**Calculated band gap, electron affinity and ionisation energy of films that contain aluminium**

Here are the band gap, electron affinity and ionisation energy I calculated for 12 films that contain aluminium, using PBEsol+D3 as implemented in GPAW 26.7.0. For the structures, I took the ones previously relaxed with PBE.

| crystal | crystal structure | film | band gap (eV) | electron affinity (eV) | ionisation energy (eV) |
|---|---|---|---|---|---|
| Al2O3(0001) | R-3c | 6.6 Å | 4.9 | 2.00 | 6.9 |
| LiAlO2(001) | P4_12_12 | 7.9 Å | 3.7 | 2.58 | 6.3 |
| Al2PN(11-20) | P3m1 | 3.5 Å | 2.6 | 2.97 | 5.6 |
| GaAlN2(100) | Pmn2_1 | 9.5 Å | 2.3 | 3.59 | 5.9 |
| AlGaInAs3(11-20) | P3m1 | 4.2 Å | 1.7 | 3.72 | 5.4 |
| GaAlP2(100) | P-4m2 | 13.6 Å | 1.0 | 4.56 | 5.5 |
| AlGa3As2P2(010) | Cm | 9.9 Å | 0.9 | 4.29 | 5.2 |
| Al5Ga5As6P4(11-20) | – | 10 Å, P at the surface | 0.8 | 4.52 | 5.3 |
| GaAlAs2(11-20) | – | 10 Å, As at the surface | 0.8 | 4.40 | 5.2 |
| AlIn2AsP2(11-20) | P3m1 | 6.2 Å | 0.6 | 4.64 | 5.3 |
| Al3Ga3Sb3As2P(10-10) | P31m | 6.3 Å | 0.4 | 4.69 | 5.1 |
| Al5Ga5Sb4As6(11-20) | – | 10 Å, Sb at the surface | 0.3 | 4.32 | 4.7 |

The ionisation energy and the band gap broadly go together here, so that a higher ionisation energy usually comes with a larger band gap. An example that does not follow the pattern is AlIn2AsP2(11-20), whose ionisation energy of 5.3 eV exceeds the 5.2 eV of AlGa3As2P2(010), while the band gap of AlIn2AsP2(11-20) (0.6 eV) is smaller than that of AlGa3As2P2(010) (0.9 eV). The largest band gap belongs to Al2O3(0001) and the smallest band gap belongs to Al5Ga5Sb4As6(11-20), with values of 4.9 eV and 0.3 eV.